# Values of electron affinity and ionisation energy for films with (11-20) faces

This table lists the electron affinity and ionisation energy of 10 films with (11-20) faces, calculated with PBE in SIESTA. Before these calculations, all structures had been relaxed with LDA.

```
crystal            crystal structure   film  electron affinity (eV)  ionisation energy (eV)
Y3C2Br(11-20)                  P-3m1  3.6 Å                     1.1                     1.2
BaCuP(11-20)                P6_3/mmc  4.1 Å                     1.5                     2.4
Sc2InN3(11-20)                  P3m1  3.4 Å                     2.0                     3.7
ZrHfNi2Sn2(11-20)                R3m  8.5 Å                     3.7                     3.8
Ge3C(11-20)                     P3m1  7.1 Å                     4.2                     4.3
Al3BAs4(11-20)                   R3m  5.8 Å                     4.5                     4.5
YCoO3(11-20)                    R-3c  7.9 Å                     4.9                     4.9
AlGa4As3P2(11-20)                R3m  5.9 Å                     4.8                     5.1
ZnHgTeSe(11-20)                  R3m  4.2 Å                     3.0                     5.3
GaAgO2(11-20)                   P3m1  7.7 Å                     5.0                     5.8
```

GaAgO2(11-20) comes out on top for ionisation energy with 5.8 eV, while Y3C2Br(11-20) sits at the bottom with 1.2 eV. The electron affinity and the ionisation energy mostly move together, so a larger electron affinity usually means a higher ionisation energy. Al3BAs4(11-20) and ZnHgTeSe(11-20) go against the trend. With 4.5 eV against 3.0 eV, Al3BAs4(11-20) has the larger electron affinity, yet its ionisation energy of 4.5 eV is lower than the 5.3 eV of ZnHgTeSe(11-20).